### Crystals of space group R-3m that contain silicon and their calculated volume per atom and maximum atomic spin moment

For 10 crystals of space group R-3m that contain silicon, the volume per atom and maximum atomic spin moment were obtained from PBE calculations in VASP and are collected in the following table.

| crystal | volume per atom (Å³) | max. spin moment of an atom (μB) |
|---|---|---|
| V4Co11Si5 | 11.29 | 1.4 |
| Mn4Fe8SiGe3 | 11.37 | 2.6 |
| Ga3Fe4Co8Si | 11.56 | 2.8 |
| LiNi6Si4 | 11.61 | 0.0 |
| VFe6Si4 | 11.69 | 1.7 |
| Mn6ZnSi4 | 12.44 | 1.8 |
| Ni3PdSi6 | 13.68 | 0.0 |
| Fe3AuSi6 | 13.88 | 0.0 |
| InCo3Si6 | 14.30 | 0.0 |
| K4Ni6AuSi2 | 19.78 | 0.0 |

- On the whole, crystals with a larger maximum atomic spin moment are found to have a smaller volume per atom.
- This tendency does not hold for Ga3Fe4Co8Si and V4Co11Si5. Although Ga3Fe4Co8Si has the larger maximum atomic spin moment of the two (2.8 μB against 1.4 μB), its volume per atom, 11.56 Å³, is larger than that of V4Co11Si5, 11.29 Å³.
- Likewise, Mn6ZnSi4 has a larger maximum atomic spin moment than LiNi6Si4 (1.8 μB and 0.0 μB, respectively), yet the volume per atom of Mn6ZnSi4 is larger (12.44 Å³ compared with 11.61 Å³).